Calculations with PET-MAD-S 1.6 in UPET supplied the density and mean nearest-neighbour distance shown for the 9 crystals of space group P2_1/m in this table. The column of mean atomic masses is derived from the formulas and is independent of the calculations.

| crystal | density (g/cm³) | mean nearest-neighbour distance (Å) | mean atomic mass (u) |
|---|---|---|---|
| NaHO | 2.184 | 1.4072 | 13 |
| KClO3 | 2.379 | 1.7501 | 25 |
| Na5InS4 | 2.566 | 2.6278 | 36 |
| SrTiO3 | 3.711 | 1.9524 | 37 |
| ZrTiSi4 | 4.509 | 2.5220 | 42 |
| Ba2Cd2BiAsF2 | 6.782 | 2.7256 | 103 |
| NbBiTe4 | 7.086 | 2.8594 | 135 |
| VMoGe4 | 7.902 | 2.5619 | 73 |
| Pt2SiGe | 12.882 | 2.4484 | 123 |

Crystals with a higher mean atomic mass tend to have a larger mean nearest-neighbour distance as well, though the trend is not strict. Compare Pt2SiGe with Na5InS4. The former has the higher mean atomic mass, 123 u against 36 u, but its mean nearest-neighbour distance is smaller, 2.4484 Å against 2.6278 Å. No crystal here exceeds NbBiTe4 in mean nearest-neighbour distance, and none falls below NaHO, whose value of 1.4072 Å compares with 2.8594 Å for NbBiTe4.